The table lists the densities of states near the Fermi level of 14 crystals that contain sulfur, which we calculate with PBEsol in FLEUR. The crystal structures stem from an earlier relaxation with r2SCAN. Unlike the other columns, the mean atomic mass results from the formula alone.

```
crystal	structure	DOS within 0.2 eV of the Fermi level (states/eV per atom)	mean atomic mass (u)
Mg3Cu2P2S	P4/mmm	0.428	37
TiS2	rutile	0.119	37
Mg3Ag2P2S	P4/mmm	0.365	48
V2SiAs2S2	P-6m2	0.579	49
Cu2ZnSnS4	P-42m	0.071	55
Ga3SbS4	I4/mmm	0.473	57
SrSnS3	cubic perovskite	0.439	61
BaPdS2O	Cmcm	0.491	65
Sc3Sb2S	P-3m1	0.359	68
Cd3SeS2	P-3m1	0.184	80
Zr6FeTeS	P-6	0.862	85
Cd2SnPbS4	Cmmm	0.177	85
HfS	WC type	0.076	105
TaS	WC type	0.617	107
```

In this table the density of states near the Fermi level and the mean atomic mass show no clear relation. The density of states near the Fermi level spans from 0.071 states/eV per atom for Cu2ZnSnS4 to 0.862 states/eV per atom for Zr6FeTeS.